### Calculated minimum direct gaps of crystals that contain oxygen

The table below lists the minimum direct gaps of 11 crystals that contain oxygen, which I calculated with WC in GPAW 26.7.0. I should add that the structures themselves were relaxed earlier with PBE, not with the method used for these values. The mean atomic mass is taken from the formula, so it is not a calculated result like the rest of the table.

| crystal | structure | minimum direct gap (eV) | mean atomic mass (u) |
|---|---|---|---|
| SiO2 | P6_222 | 5.96 | 20 |
| MgMn2O4 | Cmcm | 0.38 | 28 |
| MgZnO2 | R-3m | 2.67 | 30 |
| ScInO3 | R32 | 2.92 | 42 |
| Ca2ZrHfO6 | P4/mmm | 3.47 | 45 |
| SrTi2PbO6 | Pmm2 | 2.83 | 49 |
| BaSrZr2O6 | P4/mmm | 3.44 | 50 |
| Y3TaO7 | Cmmm | 3.37 | 51 |
| LuScTa2O8 | I-4 | 4.03 | 59 |
| Ca4BiAsO | I4mm | 1.25 | 66 |
| HfSnPb2O6 | P4/mmm | 2.33 | 81 |

Here mean atomic mass and minimum direct gap do not follow each other in any obvious way. If we sort the table by minimum direct gap, MgMn2O4 comes at one end with 0.38 eV and SiO2 at the other with 5.96 eV. Keep in mind that some of these crystals exist only on paper, and calculations like these do not show which of them can be made.